This table covers 9 crystals that contain nickel. Its columns show the maximum zone-centre phonon frequency without LO shift and bulk modulus. Each value is the result of a calculation with SevenNet-l3i5, done in SevenNet.

| crystal | structure | max. phonon at Γ, no LO shift (cm⁻¹) | bulk modulus (GPa) |
|---|---|---|---|
| Co2NiRh | P3m1 | 317 | 225.9 |
| FeCoNi2 | Pmmm | 285 | 193.8 |
| Fe3Ni8Au | Pmmm | 276 | 190.9 |
| FeCoNiSi6 | Imm2 | 401 | 180.3 |
| Fe3CoNiPd | Amm2 | 286 | 179.3 |
| Ti2NiPtSi2 | Pmn2_1 | 413 | 175.0 |
| TiAl3Ni3W | R3m | 329 | 171.1 |
| CoNiSiGe | P2_1/m | 368 | 168.1 |
| NiCu2Ir | P4mm | 208 | 148.4 |

In this set, the bulk modulus does not track the maximum zone-centre phonon frequency without LO shift. The two seem unrelated. On average, the maximum zone-centre phonon frequency without LO shift is 394 cm⁻¹ for the 3 crystals that contain silicon, and 284 cm⁻¹ for the others.